**Calculated effective electron mass, energy above the bulk and effective hole mass of single layers**

The effective electron mass, energy above the bulk and effective hole mass shown below were not measured but calculated, with r2SCAN+D3(BJ) in GPAW, for 10 single layers.

```
crystal    electron mass (mₑ)  energy above the bulk (J/m²)  hole mass (mₑ)
SiP2                     0.26                         0.324             1.8
PbI2                     0.28                         0.165             1.2
AlSe                     0.35                         0.220             0.8
BiTeI                    0.21                         0.239             0.7
W2MoS6                   0.36                         0.446             0.6
WMoSe3S                  0.43                         0.434             0.5
W2TeSe2S                 0.43                         0.447             0.5
GeSn2Se6                 0.33                         0.296             0.4
SnSe2                    0.32                         0.293             0.4
HfPtSe2S2                0.40                         0.376             0.3
```

The mean effective electron mass is 0.41 mₑ for the 4 crystals that contain sulfur and 0.29 mₑ for the crystals that remain. As a rule of thumb for this table, a larger effective electron mass mostly comes with a higher energy above the bulk, even if not every pair of crystals follows it. The comparison of AlSe with SiP2 goes against the trend. Although AlSe has the larger effective electron mass of the two, 0.35 mₑ rather than 0.26 mₑ, its energy above the bulk is lower: 0.220 J/m² against 0.324 J/m².